### Table of degree of spin polarisation near the Fermi level and net spin moment per atom for crystals that contain vanadium

Here we report calculated degree of spin polarisation near the Fermi level and net spin moment per atom for 9 crystals that contain vanadium. All values come from rSCAN calculations run in VASP. The crystal structures had been relaxed with PBEsol before these calculations.

```
crystal       structure  degree of spin polarisation (%)  net moment per atom (μB)
VCo2Sn          Heusler                              100                      0.75
VSnS4              Cmmm                               69                      0.18
VWN2               P3m1                               59                      0.20
VSiSnC             P3m1                               42                      0.85
Nb2VN3             Immm                               28                      0.27
ZrNbVN3            Imm2                               26                      0.28
LiLaVAs2           Pmmm                               21                      0.49
VGa3              Pm-3n                               15                      0.73
VNi2Pd3SiGe2         Pm                                6                      0.26
```

Comparing the net spin moment per atom with the degree of spin polarisation near the Fermi level, no clear trend emerges across these crystals. The 3 crystals that contain nitrogen have a mean net spin moment per atom of 0.25 μB, compared with 0.54 μB for the rest. The net spin moment per atom ranges from 0.18 μB for VSnS4 to 0.85 μB for VSiSnC.